The table below lists the distance to the site's neighbours and substitution energy of 11 antimony-doped crystals, calculated with SevenNet-0 in SevenNet 0.13.0.

| crystal | crystal structure | defect | mean distance to neighbours (Å) | substitution energy (eV) |
|---|---|---|---|---|
| Pt | fcc | Sb-doped, cell of 27 atoms | 2.8458 | -0.83 |
| SiSn | P3m1 | Sb-doped, cell of 24 atoms | 2.6056 | 0.04 |
| InCo3SnS2 | R-3m | Sb-doped, cell of 28 atoms | 2.6505 | 0.17 |
| ZnHgTeSe | P3m1 | Sb-doped, cell of 36 atoms | 2.7053 | 0.42 |
| Si7Ge | P-42m | Sb-doped, −2.25% biaxial strain in the (001) plane, cell of 32 atoms | 2.5510 | 0.48 |
| In3AsP2 | I-4m2 | Sb-doped, cell of 30 atoms | 2.7964 | 0.49 |
| Ga5AsP4 | I-4 | Sb-doped, cell of 40 atoms | 2.6000 | 0.65 |
| Pt4Se7S | – | Sb-doped, sheet, cell of 24 atoms | 2.7176 | 0.65 |
| Si5C | P-6m2 | Sb-doped, cell of 36 atoms | 2.5692 | 0.65 |
| HfSe2 | – | Sb-doped, sheet, cell of 36 atoms | 2.9184 | 1.91 |
| Mg4ZnO5 | R-3m | Sb-doped, cell of 40 atoms | 2.3236 | 7.55 |

No clear relation between the substitution energy and the distance to the site's neighbours can be seen in this table.

All defects are treated as neutral, and their energies refer to atoms exchanged with the pure elements.